# Table of band gap, longitudinal speed of sound, transverse speed of sound and Poisson's ratio for crystals that contain magnesium

This entry records band gap, longitudinal speed of sound, transverse speed of sound and Poisson's ratio of 6 crystals that contain magnesium. The values were calculated with BEEF-vdW, using VASP.

```
crystal	structure	band gap (eV)	longitudinal speed of sound (km/s)	transverse speed of sound (km/s)	Poisson's ratio
Mg2AlAgSe4	I-42m	1.8	4.189	2.071	0.3383
MgSn3C4N8	R-3m	1.0	5.099	2.562	0.3311
MgSnPbS3	P3m1	0.4	4.310	2.391	0.2778
MgSnPbTe3	P3m1	0.3	3.270	1.836	0.2699
Mg3ZnSi2	Pn-3m	0.0	6.370	3.791	0.2258
MgHf3N4	Pm-3m	0.0	6.569	4.000	0.2053
```

A tendency showed between Poisson's ratio and band gap: the two mostly rose together.